## Overview of work function and density of states near the Fermi level for films that contain palladium

This page gives calculated work function and density of states near the Fermi level for 7 films that contain palladium. The calculations were done in Quantum ESPRESSO at the PW91 level. The crystal structures had been relaxed with PBE before these calculations.

\begin{tabular}{lrrrr}
\hline
crystal & crystal structure & film & work function (eV) & DOS within 0.2 eV of the Fermi level (states/eV per atom) \\
\hline
Pd3GeSn2(100) & – & 9 Å, Ge at the surface & 4.55 & 0.418 \\
PdSn(100) & – & 9 Å, Sn at the surface & 4.32 & 0.418 \\
PdSe2(100) & Pa-3 & 12.4 Å & 4.98 & 0.453 \\
Cu2Pd(001) & – & 11 Å, Pd at the surface & 5.19 & 0.518 \\
Pd3Sn2Bi(100) & – & 9 Å, Bi at the surface & 4.20 & 0.544 \\
PdPtTe2(11-20) & R3m & 8.0 Å & 4.84 & 0.621 \\
PdBi(10-10) & NiAs type & 11.2 Å & 4.27 & 0.691 \\
\hline
\end{tabular}

If we split the table, the 3 crystals that contain tin average 0.460 states/eV per atom in density of states near the Fermi level, and the remaining ones 0.571 states/eV per atom. Sorting by density of states near the Fermi level does not bring the work function into any recognisable order.